Using the unnamed code at the r2SCAN level, the distance to the site's neighbours and density of states near the Fermi level were computed for 14 point defects in crystals that contain gold, and the table below reports them.

| crystal | crystal structure | defect | mean distance to neighbours (Å) | DOS within 0.4 eV of the Fermi level (states/eV per atom) |
|---|---|---|---|---|
| Li2AuP | P6_3/mmc | 12.5% Mg | 2.5600 | 0.10 |
| Ag6Au7 | R-3m | Cd-doped, cell of 52 atoms | 3.2430 | 0.25 |
| YAuGe | P6_3mc | Zr-doped, cell of 24 atoms | 3.1930 | 0.26 |
| Cu3Au | Cu3Au type | In-doped, cell of 32 atoms | 2.6710 | 0.30 |
| Cu3AuSn4 | P-3m1 | 25% Ge | 2.6999 | 0.32 |
| AuSn | NiAs type | 6.25% Ag | 2.8688 | 0.32 |
| CuAgAu3Sn3 | Pm | 16.7% Cd | 2.8673 | 0.37 |
| MgAu2Sn2Pb | R3m | 7.14% Ge | 2.6713 | 0.38 |
| Sr2AlGa3Au4 | C222 | Pd-doped, cell of 30 atoms | 2.5345 | 0.43 |
| Ni2CuAu3Sn2 | Amm2 | Zn-doped, cell of 32 atoms | 2.6789 | 0.45 |
| TiAu | P4/nmm | Pd-doped, cell of 32 atoms | 2.9696 | 0.55 |
| Zr2Au | I4/mmm | Cd-doped, cell of 27 atoms | 3.0747 | 0.64 |
| Ni4CuAuSn2 | R-3m | 25% Co | 2.8035 | 0.70 |
| Ti3Au | Pm-3n | Cd-doped, cell of 64 atoms | 2.8864 | 0.98 |

Of the crystals in the table, Cd-doped Ti3Au has the highest density of states near the Fermi level, at 0.98 states/eV per atom, and Li2AuP with 12.5% Mg the lowest density of states near the Fermi level, at 0.10 states/eV per atom. Within this set of crystals, the distance to the site's neighbours does not depend on the density of states near the Fermi level in any evident manner.